Here we look at 10 point defects in crystals that contain lutetium. Their distance to the site's neighbours and change in volume per atom were calculated with SevenNet-l3i5, using SevenNet 0.13.0, and are collected in the table.

| crystal | crystal structure | defect | mean distance to neighbours (Å) | change in volume (%) |
|---|---|---|---|---|
| LuVO4 | I4_1/a | 3.12% Se | 2.34 | 3.120 |
| LuBO3 | R-3c | Ge-doped, cell of 30 atoms | 1.80 | 2.896 |
| LuYTa2O8 | C2 | 6.25% F | 2.13 | 0.708 |
| LaLuSO2 | P3m1 | Ca-doped, +1.5% biaxial strain in the (0001) plane, cell of 35 atoms | 2.40 | 0.630 |
| RbLuF4 | R-3m | Ba-doped, cell of 24 atoms | 2.67 | 0.024 |
| LuYO3 | P3m1 | Sc-doped, cell of 30 atoms | 2.06 | -0.653 |
| RbLuSe2 | R-3m | K-doped, cell of 28 atoms | 3.40 | -0.692 |
| LaLuPt2Bi2 | R3m | 25% Pb | 2.87 | -0.753 |
| LuAgO2 | R-3m | Mn-doped, cell of 28 atoms | 1.95 | -1.051 |
| LaLuY2O6 | Pm | Hf-doped, cell of 30 atoms | 2.20 | -1.377 |

The distance to the site's neighbours does not follow the change in volume per atom in any clear way for these crystals.